The following table gives calculated values for 16 crystals of space group P4/nmm. The c-axis Drude plasma energy, mean nearest-neighbour distance and basal-plane product of resistivity and mean free path were computed with PBEsol, and all runs were performed with the unnamed plane-wave code.

| crystal | c-axis Drude plasma energy (eV) | mean nearest-neighbour distance (Å) | basal-plane product of resistivity and mean free path (×10⁻¹⁶ Ω m²) |
|---|---|---|---|
| ZrTaSi | 2.779 | 2.7259 | 13.72 |
| TiTaSi | 2.803 | 2.5850 | 12.29 |
| HfTaSi | 2.817 | 2.7014 | 13.53 |
| TiVGe | 2.835 | 2.5540 | 11.69 |
| TiAu | 3.035 | 2.7023 | 11.18 |
| NiPdGe | 3.223 | 2.3846 | 25.88 |
| ZrIn | 3.934 | 2.9810 | 8.08 |
| MoSiAs | 4.152 | 2.5480 | 12.28 |
| AgPd | 5.658 | 2.7683 | 8.21 |
| AlCu | 5.919 | 2.5112 | 9.45 |
| NiRu | 5.983 | 2.5137 | 3.98 |
| GaAu | 6.653 | 2.5912 | 11.71 |
| Cu2Sn | 7.470 | 2.5556 | 7.71 |
| NbW | 7.524 | 2.7586 | 6.79 |
| Cu2Ag | 8.161 | 2.4774 | 8.63 |
| TaNb | 8.598 | 2.8330 | 4.54 |

The basal-plane product of resistivity and mean free path ranges from 3.98 ×10⁻¹⁶ Ω m² for NiRu to 25.88 ×10⁻¹⁶ Ω m² for NiPdGe. The table shows a tendency for the basal-plane product of resistivity and mean free path to decrease as the c-axis Drude plasma energy increases, though not without exceptions. One departure from the trend concerns GaAu and ZrIn. With a c-axis Drude plasma energy of 6.653 eV, GaAu lies above ZrIn at 3.934 eV, but its basal-plane product of resistivity and mean free path, 11.71 ×10⁻¹⁶ Ω m², is larger than that of ZrIn, 8.08 ×10⁻¹⁶ Ω m². Likewise, Cu2Ag has a higher c-axis Drude plasma energy than NiRu (8.161 eV and 5.983 eV, respectively), while the basal-plane product of resistivity and mean free path of Cu2Ag, 8.63 ×10⁻¹⁶ Ω m², is larger than the value of 3.98 ×10⁻¹⁶ Ω m² found for NiRu. Along TiTaSi 12.29 ×10⁻¹⁶ Ω m², ZrTaSi 13.72 ×10⁻¹⁶ Ω m², HfTaSi 13.53 ×10⁻¹⁶ Ω m², where a single element descends its group, the basal-plane product of resistivity and mean free path rises at some steps and falls at others.